Calculated Fermi velocity, mean nearest-neighbour distance and maximum zone-centre phonon frequency without LO shift of crystals that contain indium

Listed below are 9 crystals that contain indium together with their Fermi velocity, mean nearest-neighbour distance and maximum zone-centre phonon frequency without LO shift. These values were obtained from r2SCAN calculations in VASP. The mean atomic mass is not a calculated result. It follows directly from the chemical formula.

| crystal | structure | mean atomic mass (u) | mean Fermi velocity (×10⁵ m/s) | mean nearest-neighbour distance (Å) | max. phonon at Γ, no LO shift (cm⁻¹) |
|---|---|---|---|---|---|
| AlInAsN | Pmm2 | 58 | 6.7 | 2.1436 | 595 |
| Cr2In | I4/mmm | 73 | 3.4 | 2.5234 | 354 |
| AlInAs2 | P-3m1 | 73 | 6.1 | 2.6979 | 267 |
| AlIn | P4/mmm | 71 | 14.7 | 3.0350 | 213 |
| InCuPt2 | P4/mmm | 142 | 6.7 | 2.7683 | 193 |
| YIn3 | Cu3Au type | 108 | 7.6 | 3.2648 | 164 |
| In2Cu | antifluorite | 98 | 13.1 | 2.7269 | 154 |
| InCd3 | Cu3Au type | 113 | 14.8 | 3.1771 | 118 |
| In3Sn | I4/mmm | 116 | 12.4 | 3.3053 | 103 |

Of the crystals in the table, AlInAsN has the highest maximum zone-centre phonon frequency without LO shift, at 595 cm⁻¹, and In3Sn has the lowest, at 103 cm⁻¹. In general, crystals with a larger mean nearest-neighbour distance have a lower maximum zone-centre phonon frequency without LO shift, although the relation is not strict. The tendency is not followed by AlIn and In2Cu. Here AlIn has the larger mean nearest-neighbour distance, 3.0350 Å compared with 2.7269 Å, while its maximum zone-centre phonon frequency without LO shift of 213 cm⁻¹ is higher than the value of 154 cm⁻¹ for In2Cu. A mean maximum zone-centre phonon frequency without LO shift of 358 cm⁻¹ is obtained for the 3 crystals that contain aluminium, against 181 cm⁻¹ for all others.